### Computed elastic constant C44 and lattice parameter a across crystals of space group Pm-3m that contain carbon

This table covers 9 crystals of space group Pm-3m that contain carbon. Their elastic constant C44 and lattice parameter a come from PET-OMat-S calculations run in UPET.

```
crystal  C44 (GPa)   a (Å)
Fe4C         31.05  3.7615
Gd3SbC       39.97  4.9360
Mn3InC       54.53  3.9181
Fe3HgC       55.12  3.8976
Sc3InC       81.09  4.5563
Mn4C         85.50  3.7771
Ta3NbC4     136.11  4.4847
NbV3C4      166.20  4.2676
V4C3N       177.57  4.1527
```

Of all entries, Gd3SbC reaches the largest lattice parameter a (4.9360 Å) and Fe4C the smallest (3.7615 Å). The lattice parameter a and the elastic constant C44 vary here without an evident connection.